Formation energy, mean nearest-neighbour distance and density of crystals that contain germanium

Calculations with PET-OMat-S in UPET gave the formation energy, mean nearest-neighbour distance and density of 9 crystals that contain germanium, which are collected in the table. The column for mean atomic mass is obtained from the formula of each crystal and not from the calculations.

| crystal | formation energy (eV/atom) | mean nearest-neighbour distance (Å) | density (g/cm³) | mean atomic mass (u) |
|---|---|---|---|---|
| Pt2SiGe (P4/mmm) | −0.2631 | 2.6613 | 12.9 | 122.7 |
| FeCo3Ni3Ge (P4mm) | −0.1027 | 2.4799 | 9.0 | 60.2 |
| YRu2Ge2 (I4/mmm) | −0.6359 | 2.6021 | 8.1 | 87.3 |
| ZrGe2 (Cmcm) | −0.6051 | 2.7181 | 7.1 | 78.8 |
| SiGe3SnPb2C (Amm2) | 0.4733 | 2.3765 | 6.4 | 98.9 |
| SmAlGe (I4_1md) | −0.6588 | 2.7050 | 6.3 | 83.3 |
| TlGeI3 (cubic perovskite) | −0.5081 | 3.2069 | 5.3 | 131.5 |
| Ge5Sn3 (Pmm2) | 0.0541 | 2.5980 | 5.2 | 89.9 |
| Ge3Sn (P2/m) | 0.0477 | 2.5442 | 5.2 | 84.1 |

Among these crystals the formation energy is highest for SiGe3SnPb2C (0.4733 eV/atom) and lowest for SmAlGe (−0.6588 eV/atom). A larger mean nearest-neighbour distance mostly goes together with a lower formation energy in this table. Compared with YRu2Ge2, TlGeI3 has a larger mean nearest-neighbour distance, 3.2069 Å against 2.6021 Å. Its formation energy, however, is higher: −0.5081 eV/atom against −0.6359 eV/atom. The tendency is broken by Ge5Sn3 and FeCo3Ni3Ge as well. The mean nearest-neighbour distance is larger for Ge5Sn3 (2.5980 Å) than for FeCo3Ni3Ge (2.4799 Å), while the formation energy of Ge5Sn3 (0.0541 eV/atom) is higher than the formation energy of FeCo3Ni3Ge (−0.1027 eV/atom). For the 3 entries that contain tin, the mean formation energy comes to 0.1917 eV/atom. The rest of the table averages −0.4623 eV/atom. A nearly equal mean nearest-neighbour distance (2.6021 Å for YRu2Ge2, 2.5980 Å for Ge5Sn3) does not bring an equal formation energy here: the values are −0.6359 eV/atom and 0.0541 eV/atom.